### Exercise on crystals of space group P6_3/mmc: maximum zone-centre phonon frequency without LO shift and mean nearest-neighbour distance

We start from 10 crystals of space group P6_3/mmc. For each of them the table gives the maximum zone-centre phonon frequency without LO shift and mean nearest-neighbour distance, calculated at the MACE-MPA-0 level with MACE.

| crystal | max. phonon at Γ, no LO shift (cm⁻¹) | mean nearest-neighbour distance (Å) |
|---|---|---|
| Zr3C2 | 573.66 | 2.2766 |
| CoSiGe | 329.13 | 2.4161 |
| NbP | 357.47 | 2.4622 |
| Ir2Si | 319.10 | 2.5221 |
| VCu3 | 226.74 | 2.5994 |
| ScInSe3 | 287.20 | 2.6873 |
| In2CuSn3 | 137.54 | 2.8681 |
| Na3As | 206.17 | 2.9695 |
| Na3Sb | 188.23 | 3.1212 |
| Na3Bi | 175.62 | 3.1985 |

No crystal in the table exceeds Zr3C2 in maximum zone-centre phonon frequency without LO shift (573.66 cm⁻¹), and none falls below In2CuSn3 (137.54 cm⁻¹). Crystals with a larger mean nearest-neighbour distance mostly have a lower maximum zone-centre phonon frequency without LO shift, although this is a tendency rather than a strict rule. Compare Na3Sb with In2CuSn3. Although Na3Sb has the larger mean nearest-neighbour distance of the two (3.1212 Å against 2.8681 Å), its maximum zone-centre phonon frequency without LO shift of 188.23 cm⁻¹ is higher than the 137.54 cm⁻¹ of In2CuSn3. Along Na3As 206.17 cm⁻¹, Na3Sb 188.23 cm⁻¹, Na3Bi 175.62 cm⁻¹, where a single element is replaced by the next one down its group, the maximum zone-centre phonon frequency without LO shift decreases steadily.